For 8 crystals that contain selenium, the table shows volume per atom and density. These are results of LDA calculations run in SIESTA. Mean atomic mass is not a calculated result. It follows from the formula.

<table>
<tr><th>crystal</th><th>structure</th><th>mean atomic mass (u)</th><th>volume per atom (Å³)</th><th>density (g/cm³)</th></tr>
<tr><td>Nb3MoSeS7</td><td>P3m1</td><td>57</td><td>18.357</td><td>5.112</td></tr>
<tr><td>TiNbSeS3</td><td>P3m1</td><td>53</td><td>18.599</td><td>4.701</td></tr>
<tr><td>Ti2Se3S</td><td>Cm</td><td>61</td><td>19.408</td><td>5.201</td></tr>
<tr><td>TiW2Se6</td><td>R-3</td><td>99</td><td>19.688</td><td>8.335</td></tr>
<tr><td>Mg2SeS</td><td>P-4m2</td><td>40</td><td>24.101</td><td>2.750</td></tr>
<tr><td>ZrSnTe2Se2</td><td>P2/m</td><td>104</td><td>28.151</td><td>6.125</td></tr>
<tr><td>CdHg2Se3</td><td>P3m1</td><td>125</td><td>28.492</td><td>7.290</td></tr>
<tr><td>YSe</td><td>zinc blende</td><td>84</td><td>30.776</td><td>4.529</td></tr>
</table>

Of the crystals listed, TiW2Se6 has the highest density (8.335 g/cm³). The lowest belongs to Mg2SeS (2.750 g/cm³). The density and the mean atomic mass broadly rise together in this table. Nb3MoSeS7 goes against this. Its density is higher than that of YSe (5.112 g/cm³ against 4.529 g/cm³), yet its mean atomic mass is lower (57 u against 84 u). More room per atom makes YSe less dense than Nb3MoSeS7: 30.776 Å³, compared with 18.357 Å³. That outweighs the greater mean atomic mass of YSe, since density is mean atomic mass divided by volume per atom. Taking the 4 crystals that contain sulfur, the density averages 4.441 g/cm³, against 6.570 g/cm³ for the remainder. These calculations say nothing about whether each crystal can be made. Some have only ever existed on paper.